The table below lists the lattice parameter a, lattice parameter b and effective hole mass of 10 crystals of space group P1 that contain oxygen. All values were calculated with PBE in CP2K.

| crystal | a (Å) | b (Å) | hole mass (mₑ) |
|---|---|---|---|
| Si2AsP3O14 | 4.4072 | 6.44 | 2.7 |
| TaNbSb2O10 | 4.9053 | 5.53 | 2.6 |
| HfSi2GeO8 | 4.9559 | 5.18 | 3.5 |
| Ge2SnS2O4 | 5.0482 | 5.98 | 2.7 |
| ZrTiSi2N4O2 | 5.3009 | 5.56 | 1.9 |
| SiGeS3O | 5.3637 | 5.71 | 1.4 |
| NaLi7HfO6 | 5.5037 | 5.71 | 2.4 |
| Ge2SnS4O2 | 5.7214 | 5.96 | 1.0 |
| LuGaAg2O4 | 6.5188 | 6.57 | 2.1 |
| Bi6Sb2AsPCl2O8 | 6.6859 | 7.81 | 0.9 |

The effective hole mass is largest for HfSi2GeO8 (3.5 mₑ) and smallest for Bi6Sb2AsPCl2O8 (0.9 mₑ). The lattice parameter a and the effective hole mass tend to move in opposite directions here: a larger lattice parameter a usually comes with a smaller effective hole mass. Compare NaLi7HfO6 with ZrTiSi2N4O2. Although NaLi7HfO6 has the larger lattice parameter a (5.5037 Å versus 5.3009 Å), its effective hole mass of 2.4 mₑ is larger than the 1.9 mₑ of ZrTiSi2N4O2.